# Debye temperature, Young's modulus and volume per atom of crystals that contain indium, calculated values

For 9 crystals that contain indium, the Debye temperature, Young's modulus and volume per atom given below were calculated at the PBE+D3(BJ) level using CP2K. The mean atomic mass column follows from the formulas and is not an outcome of the calculations.

| crystal | elastic Debye temperature (K) | Young's modulus (GPa) | volume per atom (Å³) | mean atomic mass (u) |
|---|---|---|---|---|
| AlInP2 (R3m) | 376.22 | 98 | 22.875 | 50.94 |
| GaIn2N3 (I-4m2) | 419.31 | 161 | 14.416 | 56.90 |
| InN (wurtzite) | 367.71 | 136 | 15.946 | 64.41 |
| InP (wurtzite) | 288.72 | 79 | 25.789 | 72.90 |
| In3AsP2 (P3m1) | 267.76 | 75 | 26.739 | 80.22 |
| In4SbP3 (P-43m) | 252.19 | 69 | 27.966 | 84.25 |
| GaInSbP (Pmm2) | 263.57 | 75 | 27.281 | 84.32 |
| In3As2N (I-4m2) | 246.26 | 71 | 23.898 | 84.72 |
| Ga2In2Bi3As (R3m) | 157.98 | 41 | 33.088 | 133.87 |

Among the crystals listed, GaIn2N3 has the highest Young's modulus (161 GPa) and Ga2In2Bi3As the lowest (41 GPa). As a rule, though not without exception, the crystals with a higher Debye temperature also show a higher Young's modulus.

The tendency does not hold for AlInP2 compared with InN. Although the Debye temperature of AlInP2 is higher, 376.22 K as opposed to 367.71 K, its Young's modulus of 98 GPa is lower than the 136 GPa of InN. Separating the table into the 3 crystals that contain nitrogen and the rest gives mean values of Young's modulus of 123 GPa and 73 GPa, respectively.